Young's modulus, Poisson's ratio and volume per atom for a set of crystals of space group C2/m

For 20 crystals of space group C2/m, the Young's modulus, Poisson's ratio and volume per atom were calculated with PET-OMat-S, using UPET. The values are given in the table below.

```
crystal        Young's modulus (GPa)  Poisson's ratio  volume per atom (Å³)
Ag2GePbS4                       49.9             0.37                  20.3
GeSn4PbTe6                      53.6             0.26                  32.4
Ni2PbAs2H2O10                   92.0             0.30                  11.5
Ni3Sn2Sb2                      103.0             0.32                  18.5
Sr2MnTeO6                      125.1             0.32                  13.5
Co3RuSi8                       132.4             0.36                  13.6
GaSbO4                         133.6             0.35                  12.9
TaNbMo2                        163.5             0.37                  16.9
Ti3NbMn4                       171.6             0.33                  13.6
FeCo2Ni                        193.1             0.32                  11.1
Hf3Co4Ni2Si6                   220.6             0.30                  13.4
Co4Ru                          240.3             0.25                  11.5
Zr5HfN6                        329.1             0.27                  12.1
Hf2Ti5N7                       358.3             0.27                  10.3
Ti5VN6                         383.4             0.26                   9.5
TaV2CrC4                       403.9             0.23                   9.6
V3CN2                          413.9             0.27                   8.9
Ti2AlN3                        420.0             0.23                   9.3
FeWB8                          458.8             0.21                   8.0
CrWB8                          514.4             0.18                   8.1
```

The highest Young's modulus in the table is found for CrWB8 (514.4 GPa), the lowest for Ag2GePbS4 (49.9 GPa). As a rule, the crystals with the larger volume per atom are those with the lower Young's modulus. An exception is found in Ti3NbMn4 and Ni2PbAs2H2O10: Ti3NbMn4 has the larger volume per atom of the two (13.6 Å³ against 11.5 Å³), yet its Young's modulus is higher than that of Ni2PbAs2H2O10 (171.6 GPa against 92.0 GPa). Taken together, the 3 crystals that contain lead give a mean Young's modulus of 65.2 GPa, the remaining ones a mean of 280.3 GPa.